# Crystals that contain rubidium: band gap, refractive index and birefringence

None of the values in this table are measured. The band gap, refractive index and birefringence of these 6 crystals that contain rubidium come from LDA calculations carried out in Quantum ESPRESSO. The structures used here had already been relaxed with another method, PBEsol. The mean atomic mass follows from the formula of each crystal and was not calculated.

\begin{tabular}{lrrrr}
\hline
crystal & band gap (eV) & long-wavelength refractive index & birefringence, extraordinary less ordinary index & mean atomic mass (u) \\
\hline
RbN3 (P4/mmm) & 3.6 & 1.601 & 0.414 & 31.9 \\
RbScO2 (R-3m) & 3.2 & 2.026 & -0.139 & 40.6 \\
RbH (rock salt) & 2.5 & 1.747 & 0.000 & 43.2 \\
RbLaO2 (R-3m) & 3.3 & 1.958 & -0.159 & 64.1 \\
Rb2SiF6 (Fm-3m) & 7.0 & 1.404 & 0.000 & 34.8 \\
CsRbLiInCl6 (F-43m) & 2.7 & 1.791 & 0.000 & 55.3 \\
\hline
\end{tabular}

The highest refractive index in the table belongs to RbScO2, at 2.026, and the lowest to Rb2SiF6, at 1.404. In most cases, going to a crystal with a higher birefringence brings a lower refractive index. A counterexample is RbN3, which has a higher birefringence than Rb2SiF6 (0.414 against 0.000) and still a refractive index that is higher (1.601 against 1.404).